The table below lists the change in volume per atom and gap between filled and empty levels of 8 bismuth-doped crystals that contain arsenic, all calculated with PBEsol in VASP.

| crystal | crystal structure | defect | change in volume (%) | gap between filled and empty levels (eV) |
|---|---|---|---|---|
| GaAs | zinc blende | Bi-doped, cell of 32 atoms | 2.148 | 0.186 |
| In2CdSnAs4 | I-42m | Bi-doped, cell of 32 atoms | 1.225 | 0.000 |
| Ga4As3P | R3m | Bi-doped, cell of 32 atoms | 2.227 | 0.215 |
| Zn2Sn2Sb3As | C2 | Bi-doped, cell of 32 atoms | 0.555 | 0.000 |
| GaAlAs2 | Cm | Bi-doped, −0.8% biaxial strain in the (100) plane, cell of 32 atoms | 1.001 | 0.538 |
| BAs | zinc blende | Bi-doped, cell of 54 atoms | 1.575 | 0.999 |
| Al2GaIn3As6 | P3m1 | Bi-doped, cell of 36 atoms | 1.569 | 0.000 |
| Al2AsP | R3m | Bi-doped, cell of 52 atoms | 1.238 | 1.095 |

For these entries, knowing the change in volume per atom does not allow the gap between filled and empty levels to be judged in any clear way. With 2.227 %, Bi-doped Ga4As3P shows the largest change in volume per atom in the table, while the smallest change in volume per atom, 0.555 %, belongs to Bi-doped Zn2Sn2Sb3As.